**Results for crystals of space group F-43m: density, band gap and lattice parameter a**

This table contains density, band gap and lattice parameter a of 6 crystals of space group F-43m. The values come from PBE+D3(BJ) calculations run in Quantum ESPRESSO 7.5. With PBE+D3(BJ), calculated band gaps usually come out smaller than the measured values.

```
crystal    density (g/cm³)  band gap (eV)   a (Å)
Cd4SiSnO8              6.6            0.6  9.0134
Zn4SiSnO8              5.9            1.4  8.4685
CsClO4                 3.1            5.5  7.9436
RbClO4                 2.7            5.3  7.6748
Mg4SiSnO8              4.2            3.2  8.3747
Al2CO                  3.0            0.0  9.0281
```

A larger band gap mostly goes with a smaller lattice parameter a in this table. Compared with RbClO4, CsClO4 has a larger band gap (5.5 eV against 5.3 eV) but a larger lattice parameter a (7.9436 Å against 7.6748 Å), contrary to the tendency. The largest lattice parameter a in the table belongs to Al2CO (9.0281 Å), the smallest to RbClO4 (7.6748 Å).